**Crystals of four elements: bulk modulus, Debye temperature and volume per atom**

For 10 crystals of four elements we have calculated the bulk modulus, Debye temperature and volume per atom with PET-OMAD-S, using UPET, and the results are collected in the following table.

| crystal | structure | bulk modulus (GPa) | elastic Debye temperature (K) | volume per atom (Å³) |
|---|---|---|---|---|
| Sc2CuAgS4 | I-42m | 70.4 | 220 | 21.58 |
| Ta2NbAl2W3 | C2 | 200.7 | 339 | 16.07 |
| NaLi2Y3S6 | C2/m | 45.3 | 355 | 20.50 |
| Ti3Ta3Si2B | P-62m | 171.2 | 429 | 14.80 |
| HfTi3Si2Ge2 | Pm | 137.2 | 453 | 15.64 |
| AlB4Sb2As3 | Imm2 | 100.3 | 471 | 16.93 |
| Al3AsPN | Imm2 | 100.3 | 494 | 17.08 |
| NbW2Si4Ge2 | C2/m | 186.4 | 527 | 14.21 |
| HfTiSi4N8 | Pm | 170.2 | 585 | 11.82 |
| Sc4AlInN6 | Cm | 202.4 | 752 | 10.93 |

Of the crystals in the table, Sc4AlInN6 has the highest bulk modulus, 202.4 GPa, and NaLi2Y3S6 the lowest, 45.3 GPa. In most cases, a crystal with a higher bulk modulus has a smaller volume per atom, though this should be read as a tendency rather than a strict rule. Ta2NbAl2W3 is one case that doesn't fit. Its bulk modulus of 200.7 GPa is higher than the 170.2 GPa of HfTiSi4N8. Its volume per atom of 16.07 Å³ is larger than the 11.82 Å³ of HfTiSi4N8. Compare Ta2NbAl2W3 with Sc4AlInN6: their bulk modulus is almost the same, 200.7 GPa against 202.4 GPa, while their volume per atom stands well apart, 16.07 Å³ against 10.93 Å³.